# Crystals that contain arsenic, calculated volume per atom, formation energy and density

This table contains 7 crystals that contain arsenic and their volume per atom, formation energy and density, each calculated with HSE06 in VASP.

```
crystal        structure  volume per atom (Å³)  formation energy (eV/atom)  density (g/cm³)
Sb3As5Te6             Pm                 28.51                      0.0059             6.26
BiSb2As5Te6           Pm                 28.90                      0.0047             6.54
In3As2P            I-4m2                 27.47                     −0.3513             5.29
ScAlGa4In2As8         Pm                 24.97                     −0.4959             4.90
Sc2AlGa4InAs8         Pm                 25.06                     −0.5695             4.60
CaSiAs2            I-42d                 24.15                     −0.6607             3.75
NaFeAs2O6             R3                 12.59                     −1.4244             4.28
```

As a rule, though with exceptions, the crystals with a higher formation energy also have a larger volume per atom. Sb3As5Te6 and BiSb2As5Te6 run against this tendency: Sb3As5Te6 has the higher formation energy (0.0059 eV/atom against 0.0047 eV/atom), yet its volume per atom is smaller (28.51 Å³ against 28.90 Å³). BiSb2As5Te6 shows the largest volume per atom, 28.90 Å³, while NaFeAs2O6 shows the smallest volume per atom, 12.59 Å³.